# Table of minimum direct gaps for crystals that contain zinc

This table holds calculated values of the minimum direct gaps for 8 crystals that contain zinc. The calculations were done in Quantum ESPRESSO 7.5 at the revPBE level. The crystal structures used here had been relaxed beforehand with PBEsol. The mean atomic mass is not a calculated result. It follows directly from the chemical formula.

```
crystal,minimum direct gap (eV),mean atomic mass (u)
ZnO (wurtzite),1.032,40.69
ZnCo2S4 (spinel),0.816,44.50
ZnCd2SeS2 (Imm2),1.264,72.22
Mg2Zn2SeS3 (P3m1),2.141,44.32
MgZnO2 (R-3m),3.102,30.42
Mg3ZnO4 (Pm-3m),3.595,25.29
Mg3ZnO4 (R-3m),3.510,25.29
ZnS (wurtzite),2.450,48.72
```

Crystals with a larger minimum direct gap mostly have a lower mean atomic mass, although this is a tendency rather than a strict rule. An exception appears with ZnS and ZnO. The mean atomic mass of ZnS is higher (48.72 u, against 40.69 u for ZnO), even though ZnS has the larger minimum direct gap (2.450 eV, against 1.032 eV). Averaged over the 4 crystals that contain magnesium, the minimum direct gap is 3.087 eV, compared with 1.391 eV for the remaining crystals. The minimum direct gap ranges from 0.816 eV for ZnCo2S4 up to 3.595 eV for Mg3ZnO4 (Pm-3m).